## Computed electron affinity, minimum direct gap and ionisation energy across films that contain nitrogen

Collected here are the electron affinity, minimum direct gap and ionisation energy of 8 films that contain nitrogen, as obtained from HSE06 calculations in VASP. The crystal structures had been relaxed beforehand with PBE.

| crystal | crystal structure | film | electron affinity (eV) | minimum direct gap (eV) | ionisation energy (eV) |
|---|---|---|---|---|---|
| ScAlN2(10-10) | R-3m | 4.4 Å | 2.936 | 1.0 | 3.953 |
| InN(110) | zinc blende | 14.3 Å | 4.932 | 0.9 | 5.790 |
| MgZrN2(11-20) | R-3m | 9.7 Å | 2.182 | 2.5 | 4.533 |
| YSc2N3(010) | Immm | 4.7 Å | 2.059 | 1.6 | 3.662 |
| BeSiN2(110) | I-42d | 8.6 Å | 3.090 | 4.2 | 7.107 |
| ScGaN2(11-20) | P3m1 | 10.2 Å | 2.094 | 2.9 | 4.994 |
| Sc2BiN3(010) | Immm | 4.8 Å | 1.419 | 2.9 | 4.154 |
| ZrSiN2O(010) | Cc | 8.6 Å | 3.077 | 3.7 | 6.745 |

On the whole, a larger electron affinity goes with a higher ionisation energy in this table. For ScAlN2(10-10) and ScGaN2(11-20) the tendency does not hold. With 2.936 eV, the electron affinity of ScAlN2(10-10) is larger than the 2.094 eV of ScGaN2(11-20), yet its ionisation energy, 3.953 eV, is lower than 4.994 eV.

Averaged over the 4 crystals that contain scandium, the electron affinity is 2.127 eV. For the remaining crystals the mean is 3.320 eV. The electron affinity spans from 1.419 eV for Sc2BiN3(010) up to 4.932 eV for InN(110).